Computed basal-plane Drude plasma energy, phonon-limited resistivity at 300 K and product of resistivity and mean free path for a set of crystals of three elements

Listed below are basal-plane Drude plasma energy, phonon-limited resistivity at 300 K and product of resistivity and mean free path for 10 crystals of three elements. None of the values is measured, since all come from r2SCAN calculations in the unnamed plane-wave code.

```
crystal            basal-plane Drude plasma energy (eV)  resistivity from phonons at 300 K (μΩ cm)  resistivity × mean free path (×10⁻¹⁶ Ω m²)
NbWMo2 (P4/mmm)                                     7.6                                          4                                       8.164
InNi2Cu (I4/mmm)                                    5.2                                          5                                      10.081
Al3Ni2Ag (P4/mmm)                                   7.1                                          7                                       9.146
AuPdSn2 (P-3m1)                                     7.3                                         12                                      11.468
HfTiN2 (R-3m)                                       7.4                                         22                                       7.300
BaGa3Cu (I4mm)                                      6.0                                         24                                      13.211
ScNbC2 (R-3m)                                       3.5                                         26                                      27.638
PdTeSe (P3m1)                                       4.9                                         26                                      15.944
TaMoN (R3m)                                         4.3                                         50                                      10.348
TiNb2N3 (P-6m2)                                     3.2                                         59                                      21.099
```

The phonon-limited resistivity at 300 K ranges from 4 μΩ cm for NbWMo2 to 59 μΩ cm for TiNb2N3. Where the phonon-limited resistivity at 300 K is higher, the basal-plane Drude plasma energy is usually lower. HfTiN2 runs against this tendency when compared with InNi2Cu. Its phonon-limited resistivity at 300 K is higher, with 22 μΩ cm as opposed to 5 μΩ cm. Its basal-plane Drude plasma energy, however, is higher, with 7.4 eV as opposed to 5.2 eV. The mean phonon-limited resistivity at 300 K is 44 μΩ cm over the 3 crystals that contain nitrogen. Over all other crystals it is 15 μΩ cm.